## Crystals that contain scandium, calculated minimum direct gaps

Below are minimum direct gaps for 9 crystals that contain scandium. These are calculated values, obtained with G0W0@HSE06 in VASP 6.6.1. The geometries used here come from a prior HSE06 relaxation. The mean atomic mass is not a calculated result. It follows from the formula.

| crystal | structure | mean atomic mass (u) | minimum direct gap (eV) |
|---|---|---|---|
| ScAlGa2O6 | C2/m | 30.7 | 4.3 |
| LaY2Sc3O9 | Cm | 39.7 | 5.7 |
| Sc2GaN3 | C2/c | 33.6 | 2.7 |
| ScBN2 | R3m | 20.9 | 4.2 |
| Sc2InN3 | C2/c | 41.1 | 2.7 |
| La2ScAlO6 | C2/m | 44.6 | 5.9 |
| Y2ScAlO6 | C2/m | 34.6 | 6.5 |
| Sc2AlN3 | C2/c | 26.5 | 3.0 |
| ScAlIn2O6 | C2/m | 39.8 | 3.7 |

The mean atomic mass is 39.7 u for LaY2Sc3O9 and 39.8 u for ScAlIn2O6, almost equal. The minimum direct gap, however, is 5.7 eV and 3.7 eV. In this table the mean atomic mass and the minimum direct gap show no clear relation. The 5 crystals that contain oxygen have a mean minimum direct gap of 5.2 eV. The others have a mean of 3.2 eV.